The table below lists the density of states near the Fermi level, distance to the site's neighbours and change in volume per atom of 16 point defects in crystals that contain aluminium, all calculated with r2SCAN in VASP 6.6.1.

```
crystal     crystal structure                                           defect  DOS within 0.4 eV of the Fermi level (states/eV per atom)  mean distance to neighbours (Å)  change in volume (%)
Al                     I4/mmm                                         3.12% Ru                                                        0.4                           2.7458                  -1.4
AlCu                NiAs type                                           25% Au                                                        0.2                           2.7975                   7.2
Al4Ni2AgRu               R-3m                                           25% Si                                                        0.3                           2.7051                  -1.7
HfAl                   P4/mmm                                         12.5% Nb                                                        0.6                           2.9324                  -1.3
AlInSbAs                  R3m                                         14.3% Si                                                        0.4                           2.6882                  -0.4
AlPt3              Cu3Au type                       Cd-doped, cell of 32 atoms                                                        0.6                           2.8219                   1.2
Al5Ni                    C2/m  20% Ge, +4.5% biaxial strain in the (001) plane                                                        0.4                           2.8223                   0.3
NbAl10W                  P312                       Cd-doped, cell of 48 atoms                                                        0.4                           2.8637                   1.1
Ti4Nb3Al9              P4/mmm                       Mg-doped, cell of 32 atoms                                                        0.5                           2.8602                   0.7
Nb2AlC                   R-3m                                         14.3% Ga                                                        0.5                           3.0483                  -0.1
Al5Mo                  P6_322                        W-doped, cell of 36 atoms                                                        0.2                           2.7719                   0.0
TiTaAl6                  Cmmm                       Mo-doped, cell of 32 atoms                                                        0.3                           2.7931                  -0.8
NaAlSi                 P4/nmm                                           25% Mg                                                        0.2                           3.2480                  -3.8
AlIr                CsCl type                                         12.5% Pb                                                        0.5                           2.7132                   5.8
Al2Cu2Rh                  R3m                                         7.14% Si                                                        0.4                           2.6325                  -0.2
Cr2AlB2                  Cmmm                                            25% V                                                        0.7                           2.1895                   2.2
```

The change in volume per atom does not follow the distance to the site's neighbours in any obvious way across this set of crystals. The distance to the site's neighbours ranges from 2.1895 Å for Cr2AlB2 with 25% V up to 3.2480 Å for NaAlSi with 25% Mg.